## Change in volume per atom, distance to the site's neighbours and substitution energy for a set of tin-doped crystals

For 14 tin-doped crystals we calculated the change in volume per atom, distance to the site's neighbours and substitution energy with SevenNet-l3i5, using SevenNet, and collected the results in the table below.

```
crystal    crystal structure                                                               defect  change in volume (%)  mean distance to neighbours (Å)  substitution energy (eV)
Ti3WSi8                 Amm2                                           Sn-doped, cell of 48 atoms                   1.2                            2.716                      1.15
GaTe               rock salt                                           Sn-doped, cell of 54 atoms                   0.9                            3.084                     -0.08
AlRu                    R-3m  Sn-doped, −1.5% biaxial strain in the (111) plane, cell of 32 atoms                   1.3                            2.666                      1.55
Al7Ga                   Cmmm                                           Sn-doped, cell of 32 atoms                   2.1                            2.993                      0.37
Ga7Te10                  R32                                           Sn-doped, cell of 34 atoms                   1.7                            2.858                      0.44
NaBi2            cubic Laves                                           Sn-doped, cell of 24 atoms                  -1.0                            3.216                     -0.01
Al4CuRh                 I422                                           Sn-doped, cell of 24 atoms                   2.1                            3.043                      0.59
MnCo2Si              Heusler                                           Sn-doped, cell of 32 atoms                   2.6                            2.576                      1.48
ZrHfSi2S2               P4mm                                           Sn-doped, cell of 24 atoms                   2.7                            2.875                      4.06
Al2CoRu              Heusler                                           Sn-doped, cell of 32 atoms                   1.7                            2.614                      1.88
Ga3AlAs4               Pm-3m                                           Sn-doped, cell of 32 atoms                   2.0                            2.835                      0.47
GaHO2                 Pmn2_1                                           Sn-doped, cell of 32 atoms                   5.4                            2.196                      1.89
Al13Os4                 C2/m                                           Sn-doped, cell of 34 atoms                   1.7                            2.847                      1.34
BaMg2Tl              Heusler                                           Sn-doped, cell of 32 atoms                  -0.6                            3.389                     -0.42
```

The highest substitution energy here is that of Sn-doped ZrHfSi2S2, 4.06 eV, and the lowest is that of Sn-doped BaMg2Tl, -0.42 eV. Across the table, a larger distance to the site's neighbours tends to go with a lower substitution energy.

Compare Sn-doped ZrHfSi2S2 with Sn-doped Ti3WSi8. Although Sn-doped ZrHfSi2S2 has the larger distance to the site's neighbours (2.875 Å, against 2.716 Å), its substitution energy of 4.06 eV is higher than the 1.15 eV of Sn-doped Ti3WSi8. A further exception is Sn-doped Al4CuRh. Its distance to the site's neighbours is larger than that of Sn-doped Ga7Te10 (3.043 Å against 2.858 Å), but its substitution energy is higher (0.59 eV against 0.44 eV). A nearly equal distance to the site's neighbours does not mean a similar substitution energy. Sn-doped ZrHfSi2S2 has 2.875 Å and 4.06 eV, Sn-doped Ga3AlAs4 has 2.835 Å and 0.47 eV.

Keep in mind that the defects are neutral and that their energies refer to exchange of atoms with the pure elements.